Table of densities of states near the Fermi level for crystals that contain titanium

The table lists the densities of states near the Fermi level of 12 crystals that contain titanium, calculated with PBE in CP2K. Relaxation of the structures was done separately, with PBEsol, before the present calculations. Unlike the other columns, the mean atomic mass requires no calculation, only the formula.

| crystal | DOS within 0.2 eV of the Fermi level (states/eV per atom) | mean atomic mass (u) |
|---|---|---|
| Ca3TiAs2C (P-6m2) | 1.05 | 47.1 |
| TiCo4Mo (F-43m) | 1.72 | 63.3 |
| TiRuMo2N2 (Imm2) | 0.54 | 61.5 |
| Ti4In2CN (P-3m1) | 0.40 | 55.9 |
| TiNiSi2 (Pmmn) | 0.34 | 40.7 |
| TiCuW2 (R3m) | 1.06 | 119.8 |
| TiNiSi2 (P4/mmm) | 0.49 | 40.7 |
| Ti2CuAu (P4mm) | 0.55 | 89.1 |
| TiMo3N4 (C2/m) | 0.39 | 49.0 |
| TiSiGe (Fdd2) | 0.36 | 49.5 |
| TiMoN2 (P-3m1) | 0.27 | 43.0 |
| ZrTi2TaSi4 (Pmmm) | 0.53 | 60.0 |

Crystals with a higher density of states near the Fermi level tend to have a higher mean atomic mass as well. An exception is Ca3TiAs2C. With a higher density of states near the Fermi level than Ti4In2CN (1.05 states/eV per atom and 0.40 states/eV per atom), it has the lower mean atomic mass (47.1 u and 55.9 u). Another case concerns TiNiSi2 (P4/mmm) and TiSiGe. The density of states near the Fermi level is higher for TiNiSi2 (P4/mmm) (0.49 states/eV per atom versus 0.36 states/eV per atom), and yet the mean atomic mass of TiNiSi2 (P4/mmm) (40.7 u) is lower than that of TiSiGe (49.5 u). No crystal in the table exceeds the density of states near the Fermi level of TiCo4Mo, which is 1.72 states/eV per atom. None falls below that of TiMoN2, which is 0.27 states/eV per atom. With almost equal densities of states near the Fermi level, 1.05 states/eV per atom for Ca3TiAs2C and 1.06 states/eV per atom for TiCuW2, the two crystals still differ markedly in mean atomic mass: 47.1 u against 119.8 u.